# Table of calculated energy above the bulk, band gap and mean nearest-neighbour distance: sheets that contain zinc

The table reports energy above the bulk, band gap and mean nearest-neighbour distance for 12 sheets that contain zinc. These values were not measured but calculated, with PBE+D3(BJ) in VASP.

```
crystal	form	energy above the bulk (J/m²)	band gap (eV)	mean nearest-neighbour distance (Å)
Zn2NCl	4 layers	0.401	0.00	2.0565
TiZnCl2O2	2 layers	0.246	1.71	2.0942
ZnSn5O6	single layer	0.444	2.61	2.1432
ZnAl2S4	2 layers	0.862	0.00	2.2789
Zn2GeP2Cl2	single layer	0.387	1.15	2.2841
ZnSiS3	3 layers	0.456	0.00	2.3048
Zn2In2S5	single layer	0.826	0.00	2.3912
Zn2PI	3 layers	0.337	0.97	2.4050
Ta2ZnS4	2 layers	0.593	0.00	2.4740
ZnSe	4 layers	0.404	1.69	2.5178
ZnSnBr6	3 layers	0.207	1.89	2.6305
ZnSnTe2	2 layers	0.437	0.28	2.7132
```

Across the table, a higher energy above the bulk mostly coincides with a smaller band gap. One deviation is seen for ZnSn5O6 compared with Zn2PI: the energy above the bulk is higher for ZnSn5O6 (0.444 J/m²) than for Zn2PI (0.337 J/m²), whereas the band gap of ZnSn5O6 (2.61 eV) is larger than that of Zn2PI (0.97 eV). Averaged over the 4 crystals that contain sulfur, the band gap is 0.00 eV. For the other crystals, the average is 1.29 eV. Nearly matching energies above the bulk (0.444 J/m² and 0.437 J/m²) are found for ZnSn5O6 and ZnSnTe2, yet their band gaps of 2.61 eV and 0.28 eV are clearly distinct.